## Films that contain platinum compared by mean nearest-neighbour distance and surface energy

Here are 11 films that contain platinum. Their mean nearest-neighbour distance and surface energy were calculated with PET-OMAD-S in UPET.

```
crystal         crystal structure    film  mean nearest-neighbour distance (Å)  surface energy (J/m²)
TiPt(100)                    Pmma  11.4 Å                                 2.66                    2.0
PdPt(100)                    C2/m   9.1 Å                                 2.72                    1.6
PtTeSe(11-20)                P3m1   5.9 Å                                 2.50                    0.8
AuPt(110)                  P4/mmm  12.1 Å                                 2.77                    1.6
PtSi(100)                    Pnma   8.4 Å                                 2.39                    1.7
Al2NiPt(100)               Pmn2_1   6.2 Å                                 2.47                    1.7
PdPtGe2(100)               Pmn2_1   3.6 Å                                 2.48                    1.0
PtGe(100)                    Pnma   8.7 Å                                 2.47                    1.5
Pt2Sn3(0001)             P6_3/mmc   6.5 Å                                 2.70                    0.8
AlPt(001)                   P2_13   9.8 Å                                 2.53                    1.6
Al3CuPt(11-20)               P3m1   6.3 Å                                 2.49                    1.3
```

AuPt(110) tops the table in mean nearest-neighbour distance with 2.77 Å, while PtSi(100) sits at the bottom with 2.39 Å. In this set, the surface energy shows no clear trend with the mean nearest-neighbour distance. With almost equal mean nearest-neighbour distance (2.50 Å and 2.49 Å), PtTeSe(11-20) and Al3CuPt(11-20) still differ clearly in surface energy (0.8 J/m² and 1.3 J/m²).